We start from a table of 7 crystals of space group Pca2_1. For each one it gives the lattice parameter b, volume per atom and lattice parameter c, as calculated with PBEsol in the unnamed plane-wave code.

| crystal | b (Å) | volume per atom (Å³) | c (Å) |
|---|---|---|---|
| HfO2 | 5.02 | 11.02 | 5.0415 |
| ZnAlNO | 6.30 | 11.02 | 5.1039 |
| NiAsP | 5.55 | 14.27 | 5.5523 |
| NiBiP | 5.85 | 17.79 | 6.0759 |
| HfS2 | 5.98 | 19.14 | 6.0766 |
| ZrS2 | 6.01 | 19.44 | 6.0836 |
| HfSe2 | 6.29 | 22.16 | 6.3853 |

If we order the crystals by lattice parameter c, the volume per atom mostly increases along the list as well. Going down the group, the volume per atom rises at each step: HfO2 11.02 Å³, HfS2 19.14 Å³, HfSe2 22.16 Å³.